The table lists the longitudinal speed of sound and minimum direct gap of 6 crystals that contain calcium, calculated with r2SCAN in VASP.

\begin{tabular}{lrrr}
\hline
crystal & structure & longitudinal speed of sound (km/s) & minimum direct gap (eV) \\
\hline
SrCaTi2O6 & Fm-3m & 8.81 & 2.297 \\
CaGeO3 & cubic perovskite & 8.73 & 2.656 \\
CaF2 & Pnma & 6.23 & 8.667 \\
SrCaS2 & P4/mmm & 5.87 & 2.848 \\
CaCl2 & fluorite & 5.08 & 5.394 \\
CaMg2Sb2 & P-3m1 & 4.62 & 1.997 \\
\hline
\end{tabular}

Sorting by longitudinal speed of sound leaves the minimum direct gap without a recognizable pattern. The largest minimum direct gap belongs to CaF2 (8.667 eV), the smallest to CaMg2Sb2 (1.997 eV).